Here are 12 crystals that contain tantalum. Their maximum zone-centre phonon frequency without LO shift, formation energy, volume per atom and Fermi velocity were calculated with PBE in CP2K 2026.2.

| crystal | structure | max. phonon at Γ, no LO shift (cm⁻¹) | formation energy (eV/atom) | volume per atom (Å³) | mean Fermi velocity (×10⁵ m/s) |
|---|---|---|---|---|---|
| TaNbC2 | P4/mmm | 595 | -0.6656 | 11.229 | 8.67 |
| Ta2SiC | P4/mmm | 485 | 0.0551 | 14.037 | 6.84 |
| TaPd3 | I4/mmm | 210 | -0.4795 | 15.548 | 5.19 |
| TaAl3 | Cu3Au type | 322 | -0.1452 | 15.951 | 5.79 |
| TaAgIrMo | Pmm2 | 225 | 0.0710 | 16.111 | 3.37 |
| Ta2SiGe | Pmmm | 340 | -0.1089 | 16.443 | 7.63 |
| Ta2W | P-3m1 | 163 | -0.0518 | 17.339 | 4.75 |
| Ta2Ni | antifluorite | 204 | 0.3202 | 17.516 | 3.03 |
| TiTaGe2 | R-3m | 273 | -0.2173 | 17.830 | 4.02 |
| ZrTaGe2 | R-3m | 245 | -0.3508 | 19.325 | 4.49 |
| ZrTa | P-3m1 | 180 | 0.2488 | 20.627 | 2.75 |
| TaSiGe2 | R3m | 365 | 0.6086 | 23.417 | 2.87 |

TaNbC2 tops the table in Fermi velocity with 8.67 ×10⁵ m/s, while ZrTa sits at the bottom with 2.75 ×10⁵ m/s. Where the volume per atom is larger, the Fermi velocity is mostly lower. Ta2SiGe and TaPd3 go against this: Ta2SiGe has the larger volume per atom (16.443 Å³ vs 15.548 Å³), yet its Fermi velocity is higher (7.63 ×10⁵ m/s vs 5.19 ×10⁵ m/s). TaAl3 and TaAgIrMo have nearly the same volume per atom (15.951 Å³, 16.111 Å³) but clearly different Fermi velocity: 5.79 ×10⁵ m/s vs 3.37 ×10⁵ m/s.